## Outward shift of the neighbours, defect formation energy and maximum shift of a host atom across a set of point defects in crystals that contain lead

Using UPET 0.3.1 at the PET-OMat-S level, we computed the outward shift of the neighbours, defect formation energy and maximum shift of a host atom of 8 point defects in crystals that contain lead. The table collects these results.

```
crystal    crystal structure                                                                              defect  mean outward shift of neighbours (Å)  defect formation energy (eV)  max. shift of a host atom (Å)
InPt5Pb               P4/mmm                                  In-on-Pt antisite (12-fold site), cell of 28 atoms                                  0.01                        -0.110                          0.117
GePb             zinc blende                                                        Ge vacancy, cell of 31 atoms                                 -0.46                         0.958                          0.461
PbS                rock salt                                                        Pb vacancy, cell of 31 atoms                                  0.08                         1.005                          0.079
SnPb2SeS2               P3m1  Pb vacancy (next to 6 S), +1% biaxial strain in the (0001) plane, cell of 23 atoms                                  0.25                         1.210                          0.352
Ni3Pb2S2                R-3m                                          Pb vacancy (8-fold site), cell of 27 atoms                                  0.04                         1.247                          0.051
Pb2SeS                  R-3m               S vacancy, +1.5% biaxial strain in the (0001) plane, cell of 27 atoms                                 -0.03                         2.097                          0.129
Pb4TeS3                 Amm2                                                 Pb-on-Te antisite, cell of 32 atoms                                 -0.02                         2.341                          0.066
Pb4SeS3                Pm-3m                          Se-on-Pb antisite (next to 4 S and 2 Se), cell of 32 atoms                                  0.04                         2.557                          0.357
```

The maximum shift of a host atom does not follow the defect formation energy in any recognisable way in this set. Among the crystals that contain selenium, 3 in number, the defect formation energy averages 1.955 eV. The other crystals average 1.088 eV.

Each defect is neutral, and its energy is taken with the pure elements as the source and sink of atoms.